# Table of maximum atomic spin moments for crystals that contain vanadium

The table lists the maximum atomic spin moments of 9 crystals that contain vanadium, calculated with r2SCAN in VASP 6.6.1. Before these calculations, all structures had been relaxed with PBE+U. The mean atomic mass is not a calculated result but follows directly from the formula.

| crystal | structure | mean atomic mass (u) | max. spin moment of an atom (μB) |
|---|---|---|---|
| Rb2CaV4O12 | I-4 | 31.94 | 0.0 |
| BaNaVO4 | P3m1 | 39.32 | 0.0 |
| K2NaV3O9 | Pm | 26.53 | 0.0 |
| Li3VGa3O8 | C2/m | 27.26 | 1.0 |
| SrYV2O6 | Pmn2_1 | 37.44 | 1.4 |
| Nb2VNiO8 | Cm | 35.29 | 1.7 |
| V2NiP2O10 | P2_1/c | 25.50 | 1.7 |
| Ca4V2O7 | Cmce | 28.78 | 1.8 |
| V4Sb2O9 | Pbam | 39.42 | 1.9 |

A plot of the maximum atomic spin moment against the mean atomic mass would show no clear trend for this set. For BaNaVO4 and V4Sb2O9, the mean atomic mass is 39.32 u and 39.42 u, nearly the same, whereas the maximum atomic spin moment is 0.0 μB and 1.9 μB.